The following table gives density and mean nearest-neighbour distance for 17 crystals of space group Pm that contain oxygen. These are calculated values, obtained with UPET at the PET-OMat-S level. Mean atomic mass is included for reference. It is set by the formula and is not a calculated quantity.

\begin{tabular}{lrrr}
\hline
crystal & density (g/cm³) & mean atomic mass (u) & mean nearest-neighbour distance (Å) \\
\hline
ZrTi3O8 & 2.777 & 30.2 & 1.873 \\
Hf2TiVO8 & 4.308 & 48.6 & 1.885 \\
Ti2WSiO8 & 5.790 & 36.3 & 1.891 \\
Hf2SiGeO8 & 7.525 & 48.8 & 1.917 \\
Cr3WO8 & 5.488 & 39.0 & 1.923 \\
Cr3MoO8 & 4.529 & 31.7 & 1.924 \\
TaSbO5 & 6.426 & 54.7 & 1.937 \\
NbVRu2O8 & 5.912 & 39.5 & 1.959 \\
Zn2AlGa2InO8 & 5.633 & 38.6 & 1.961 \\
Hf2SiSnO8 & 7.615 & 52.6 & 1.961 \\
Ti2TaNbO8 & 5.968 & 41.5 & 1.970 \\
Hf2SiPbO8 & 8.334 & 60.0 & 1.973 \\
NbVIr2O8 & 8.044 & 54.7 & 1.974 \\
NbIr2MoO8 & 8.382 & 58.4 & 2.000 \\
Mg3CdO4 & 3.878 & 31.2 & 2.014 \\
MgSnO2 & 4.237 & 43.8 & 2.053 \\
SrEuO2 & 6.624 & 67.9 & 2.551 \\
\hline
\end{tabular}

At the top of the range for density is NbIr2MoO8, with 8.382 g/cm³. At the bottom is ZrTi3O8, with 2.777 g/cm³. The data suggest that the density is generally higher for crystals with a higher mean atomic mass. MgSnO2 and Ti2WSiO8 are an exception: the mean atomic mass of MgSnO2 is higher (43.8 u against 36.3 u), but its density of 4.237 g/cm³ is lower than that of Ti2WSiO8 (5.790 g/cm³). MgSnO2 is the less dense of the two despite its heavier atoms, because they take up more room: 17.1 Å³ per atom against 10.4 Å³ for Ti2WSiO8. Another departure from the trend is seen with Hf2TiVO8 and NbVRu2O8. The mean atomic mass of Hf2TiVO8 is higher than that of NbVRu2O8 (48.6 u against 39.5 u), but the density of Hf2TiVO8 is lower, at 4.308 g/cm³ compared with 5.912 g/cm³. Hf2TiVO8 has heavier atoms than NbVRu2O8 yet the lower density. This is due to its larger volume per atom, 18.8 Å³ as opposed to 11.1 Å³.